GPAW calculations with PBE give the formation energy, effective electron mass and volume per atom of the 14 crystals that contain barium listed here.

| crystal | formation energy (eV/atom) | electron mass (mₑ) | volume per atom (Å³) |
|---|---|---|---|
| BaPb3Te4 (Pm-3m) | -0.708 | 0.1 | 37.73 |
| BaSn3Pb2O9 (P4/mmm) | -1.609 | 0.2 | 14.14 |
| Ba2HfPbO6 (Fm-3m) | -2.493 | 0.3 | 15.55 |
| BaSrHf2O6 (Fm-3m) | -3.298 | 0.5 | 14.67 |
| BaSrZrHfO6 (F-43m) | -3.284 | 0.5 | 14.72 |
| Ba2ZrHfO6 (P4/mmm) | -3.299 | 0.5 | 15.02 |
| BaSrScTaO6 (F-43m) | -3.164 | 0.6 | 13.96 |
| BaSrTi2O6 (Fm-3m) | -3.082 | 0.6 | 12.68 |
| BaCaZr2O6 (Pmm2) | -3.239 | 0.7 | 14.75 |
| BaSrHfTiO6 (Pmmm) | -3.180 | 0.7 | 13.66 |
| Ba3CaMn4O12 (P-3m1) | -2.176 | 0.7 | 12.82 |
| BaCaTi2O6 (P4mm) | -3.063 | 0.7 | 12.86 |
| CsBa2Br5 (I4/mcm) | -2.218 | 0.8 | 40.60 |
| BaTi3Pb2O9 (P3m1) | -2.537 | 1.6 | 13.09 |

The formation energy ranges from -3.299 eV/atom for Ba2ZrHfO6 to -0.708 eV/atom for BaPb3Te4. Sorting by effective electron mass reveals no consistent pattern in the formation energy. The mean formation energy is -1.837 eV/atom for the 4 crystals that contain lead and -3.000 eV/atom for all others.